# Crystals that contain magnesium: calculated formation energy, volume per atom and density

This table collects our MACE-MPA-0 results for the formation energy, volume per atom and density of 14 crystals that contain magnesium. We run all calculations in MACE 0.3.16.

| crystal | structure | formation energy (eV/atom) | volume per atom (Å³) | density (g/cm³) |
|---|---|---|---|---|
| YMg2 | P6_3/mmc | 0.04 | 26.55 | 2.9 |
| Mg2Zn | P-6m2 | −0.01 | 20.18 | 3.1 |
| MgGaIn2 | I-4m2 | −0.04 | 23.34 | 5.8 |
| MgZn2 | C2/m | −0.05 | 16.85 | 5.1 |
| MgZn2Te3 | P-3m1 | −0.39 | 24.79 | 6.0 |
| Mg2GeSnN4 | Pc | −0.51 | 13.30 | 4.6 |
| Mg3Sn3Se2S4 | P2/c | −0.83 | 22.76 | 4.3 |
| MgZnSn2O4 | P4/mmm | −1.26 | 14.00 | 5.8 |
| MgZn4SnO6 | P3m1 | −1.66 | 13.30 | 5.2 |
| MgZn3O4 | Pmmm | −1.79 | 10.06 | 5.9 |
| Mg2SnO3 | P-3m1 | −2.11 | 11.66 | 5.1 |
| Mg2AlIn3O8 | R-3m | −2.25 | 12.32 | 5.3 |
| Mg2SnO4 | Imma | −2.42 | 11.96 | 4.6 |
| Na2MgSiO4 | Pc | −2.60 | 13.19 | 2.6 |

- MgZn3O4 gives the smallest volume per atom we find in this table, 10.06 Å³, while YMg2 gives the largest volume per atom, 26.55 Å³.
- Crystals with a larger volume per atom mostly have a higher formation energy as well.
- The tendency does not hold for Na2MgSiO4 and MgZn3O4. Although Na2MgSiO4 has the larger volume per atom of the two, 13.19 Å³ against 10.06 Å³, its formation energy of −2.60 eV/atom is lower than the −1.79 eV/atom of MgZn3O4.
- Averaged over the 7 crystals that contain oxygen, the volume per atom is 12.36 Å³, against 21.11 Å³ for the remaining crystals.
- We find nearly the same volume per atom for Mg2GeSnN4 and Na2MgSiO4, 13.30 Å³ and 13.19 Å³, while their values of formation energy, −0.51 eV/atom and −2.60 eV/atom, differ clearly.

Calculations like these cannot tell whether every listed crystal can be made, and some exist only on paper.